# Table of density and mean nearest-neighbour distance for crystals of space group Amm2

Here you find calculated density and mean nearest-neighbour distance for 9 crystals of space group Amm2. The method is PET-OMat-S+D3(BJ), and the program is UPET. The column with mean atomic mass is not a result of the calculations. It follows directly from the formula.

```json
[
  {"crystal": "Al3InSb4", "density (g/cm³)": 4.6, "mean nearest-neighbour distance (Å)": 2.6829, "mean atomic mass (u)": 85},
  {"crystal": "In4AsP3", "density (g/cm³)": 4.9, "mean nearest-neighbour distance (Å)": 2.5628, "mean atomic mass (u)": 78},
  {"crystal": "Al3InAs4", "density (g/cm³)": 4.3, "mean nearest-neighbour distance (Å)": 2.4739, "mean atomic mass (u)": 62},
  {"crystal": "Zn4Te2SeS", "density (g/cm³)": 5.3, "mean nearest-neighbour distance (Å)": 2.4558, "mean atomic mass (u)": 78},
  {"crystal": "Si3Ge4Pb", "density (g/cm³)": 5.1, "mean nearest-neighbour distance (Å)": 2.4378, "mean atomic mass (u)": 73},
  {"crystal": "Al3InP4", "density (g/cm³)": 3.1, "mean nearest-neighbour distance (Å)": 2.3776, "mean atomic mass (u)": 40},
  {"crystal": "Zr3HfO8", "density (g/cm³)": 7.1, "mean nearest-neighbour distance (Å)": 2.0708, "mean atomic mass (u)": 48},
  {"crystal": "CaZn2CdO4", "density (g/cm³)": 4.8, "mean nearest-neighbour distance (Å)": 2.0431, "mean atomic mass (u)": 43},
  {"crystal": "ScAl3N4", "density (g/cm³)": 3.2, "mean nearest-neighbour distance (Å)": 1.8982, "mean atomic mass (u)": 23}
]
```

Al3InSb4 has the largest mean nearest-neighbour distance in the table, with 2.6829 Å. ScAl3N4 has the smallest mean nearest-neighbour distance, with 1.8982 Å. As a rule, a higher mean atomic mass comes with a larger mean nearest-neighbour distance. There may be exceptions. The trend is not strict. For Zn4Te2SeS the mean atomic mass is 78 u, for Al3InAs4 it is 62 u. So Zn4Te2SeS has the higher mean atomic mass. But the mean nearest-neighbour distance of Zn4Te2SeS (2.4558 Å) is smaller than that of Al3InAs4 (2.4739 Å). In the series Al3InP4 2.3776 Å, Al3InAs4 2.4739 Å, Al3InSb4 2.6829 Å, one element is replaced by the next one down its group. Each time, the mean nearest-neighbour distance increases.